**Calculated minimum optical phonon frequency and density of crystals that contain gallium**

The following table gives calculated minimum optical phonon frequency and density for 10 crystals that contain gallium. The calculations used MACE-MPA-0 as implemented in MACE. The mean atomic mass is given by the composition alone and requires no calculation of the crystal.

```
crystal,structure,min. optical phonon at Γ (cm⁻¹),density (g/cm³),mean atomic mass (u)
ScGaCu2O4,C2/m,86,5.159,38
Sr2GaSbO6,P4/mmm,81,5.961,46
Ga5Sb4As,I-4,68,5.298,91
GaIn3Sb3P,Pmm2,41,5.268,101
GdGa3B3,R3m,40,5.478,57
CaGa6,Pm-3m,-39,3.547,65
GaAgTeSe,Fmmm,-60,6.349,96
GaAgSO,R3m,-73,6.350,56
YGa2In3N6,P3m1,-171,7.415,55
YGa3InN5,Imm2,-276,7.003,48
```

Crystals with a higher minimum optical phonon frequency generally have a lower density. One departure from the trend concerns Sr2GaSbO6 and CaGa6. The minimum optical phonon frequency is 81 cm⁻¹ for Sr2GaSbO6 and -39 cm⁻¹ for CaGa6, while the density is 5.961 g/cm³ and 3.547 g/cm³ respectively, so the density of Sr2GaSbO6 is higher. The minimum optical phonon frequency is highest for ScGaCu2O4, with 86 cm⁻¹, and lowest for YGa3InN5, with -276 cm⁻¹.

Imaginary phonon frequencies are listed as negative values in the table. Their presence shows that the structure is not stable in this form.